Calculated maximum zone-centre phonon frequency without LO shift, density and longitudinal speed of sound of crystals of space group Amm2

Calculations with PET-OMat-S in UPET 0.3.1 give the maximum zone-centre phonon frequency without LO shift, density and longitudinal speed of sound of 11 crystals of space group Amm2, collected in the table.

```
crystal,"max. phonon at Γ, no LO shift (cm⁻¹)",density (g/cm³),longitudinal speed of sound (km/s)
Na6SbPTe8,324,4.3,2.37
TiNbSi4,437,4.8,7.41
ZrTiVSi3,373,4.9,6.70
SrTiZnNi2,274,5.6,3.75
ZrTi9Ge6,351,6.0,6.16
GdYGe2,192,6.9,4.34
MnCoB2,703,7.0,7.73
Al2NiCu2Ag3,270,8.0,4.38
TiTaNb2Rh4,249,10.8,5.29
VWB2,696,10.9,7.26
TaW2CN2,643,15.3,6.37
```

The highest longitudinal speed of sound belongs to MnCoB2 (7.73 km/s), the lowest to Na6SbPTe8 (2.37 km/s). Crystals with a higher longitudinal speed of sound tend to have a higher maximum zone-centre phonon frequency without LO shift as well. TiTaNb2Rh4 departs from this trend: its longitudinal speed of sound of 5.29 km/s exceeds the 2.37 km/s of Na6SbPTe8, yet its maximum zone-centre phonon frequency without LO shift of 249 cm⁻¹ is lower than the 324 cm⁻¹ of Na6SbPTe8.